### Table of interlayer binding energy, band gap and layer spacing for sheets that contain bismuth

Calculations with PBE+D3(BJ) in GPAW supplied the interlayer binding energy, band gap and layer spacing of the 12 sheets that contain bismuth shown in the table.

| crystal | form | binding energy of the two layers (J/m²) | band gap (eV) | layer spacing (Å) |
|---|---|---|---|---|
| InBiPBr | parallel, Bi over Br | 0.30 | 0.0 | 8.6883 |
| ScBiTeSe2 | turned 180°, Te over Sc | 0.36 | 0.1 | 9.7761 |
| BiAsTeSe2 | turned 180°, Te over Se | 0.25 | 0.4 | 10.4788 |
| BiSbTe2S | parallel, Te over Te | 0.41 | 0.5 | 9.7309 |
| BiSbTe2Se | parallel, Te over Sb | 0.38 | 0.5 | 10.1883 |
| BiSbTeSe2 | parallel, Se over Te | 0.42 | 0.6 | 9.6414 |
| Bi2Te2Se | parallel, Te over Bi | 0.37 | 0.6 | 10.2770 |
| BiSbTe3 | parallel, Te over Te | 0.24 | 0.6 | 11.2266 |
| Bi2Se3 | parallel, Se over Se | 0.22 | 0.7 | 10.5351 |
| Bi2Te2S | turned 180°, Te over Te | 0.23 | 0.8 | 10.8588 |
| Bi2Te3 | turned 180°, Te over Te | 0.22 | 0.8 | 11.3254 |
| Bi2TeSe2 | parallel, Se over Se | 0.22 | 0.9 | 10.8142 |

- The band gap ranges from 0.0 eV for InBiPBr to 0.9 eV for Bi2TeSe2.
- A larger layer spacing tends to go with a larger band gap, although not in every case.
- Take BiAsTeSe2 and BiSbTeSe2. The layer spacing of BiAsTeSe2 is larger, 10.4788 Å against 9.6414 Å, but its band gap, 0.4 eV, is smaller than that of BiSbTeSe2, 0.6 eV.
- Although their layer spacing is almost equal (9.7761 Å for ScBiTeSe2, 9.7309 Å for BiSbTe2S), the two crystals differ markedly in band gap, with 0.1 eV and 0.5 eV.